This table covers 10 sheets that contain sulfur. For each crystal it gives ionisation energy and energy above the bulk, as calculated with r2SCAN+D3(BJ)-ATM in the unnamed code.

| crystal | form | ionisation energy (eV) | energy above the bulk (J/m²) |
|---|---|---|---|
| CaBiS2F | single layer | 5.02 | 0.509 |
| WSeS | 2 layers | 5.29 | 0.338 |
| MoSeS | 3 layers | 5.36 | 0.312 |
| NbReMoS6 | single layer | 5.82 | 0.310 |
| BiSbS3 | single layer | 6.10 | 0.225 |
| GaS | 2 layers | 6.17 | 0.217 |
| ZrHfS4 | 2 layers | 6.73 | 0.271 |
| ZrHfSn2S8 | single layer | 6.93 | 0.237 |
| SnS2 | single layer | 7.11 | 0.224 |
| Li3AlGa2S6 | single layer | 7.30 | 0.238 |

Of the crystals in the table, CaBiS2F has the highest energy above the bulk, at 0.509 J/m². The lowest energy above the bulk belongs to GaS, at 0.217 J/m². A higher energy above the bulk mostly goes with a lower ionisation energy. This is a tendency, not a strict rule. The tendency fails for Li3AlGa2S6 and GaS. The energy above the bulk is 0.238 J/m² for Li3AlGa2S6 and 0.217 J/m² for GaS. The ionisation energy is 7.30 eV for Li3AlGa2S6 and 6.17 eV for GaS, so that of Li3AlGa2S6 is higher.